## Computed density and volume per atom of some crystals of space group P3m1

The table collects calculated density and volume per atom for 11 crystals of space group P3m1. The method was r2SCAN+rVV10, and the program VASP. The column for mean atomic mass is included for comparison. It is fixed by the formula rather than obtained from the calculations.

| crystal | density (g/cm³) | mean atomic mass (u) | volume per atom (Å³) |
|---|---|---|---|
| Ta2Re2Te7Se | 9.070 | 142 | 26.04 |
| Hg4Se3S | 7.835 | 134 | 28.38 |
| In8WSe6S | 5.949 | 101 | 28.06 |
| Sn3TeSe5 | 5.928 | 98 | 27.34 |
| Ti4Te7Se | 5.878 | 97 | 27.39 |
| Ga3InSb3As | 5.561 | 96 | 28.52 |
| Mo2Se3S | 6.379 | 77 | 20.00 |
| HfNbCN | 10.869 | 74 | 11.36 |
| Ga3Sb2As3N4 | 5.901 | 61 | 17.20 |
| B2SbAs | 5.723 | 55 | 15.84 |
| Zr2Si4GeC5 | 4.523 | 36 | 13.08 |

Looking down the column for volume per atom, we find the largest value for Ga3InSb3As (28.52 Å³) and the smallest for HfNbCN (11.36 Å³). There is a tendency for volume per atom and mean atomic mass to go together: a larger volume per atom generally comes with a higher mean atomic mass. Not every pair fits, however. For Ga3InSb3As and Ta2Re2Te7Se the volume per atom is 28.52 Å³ and 26.04 Å³, and the mean atomic mass is 96 u and 142 u, so the larger volume per atom here goes with the lower mean atomic mass.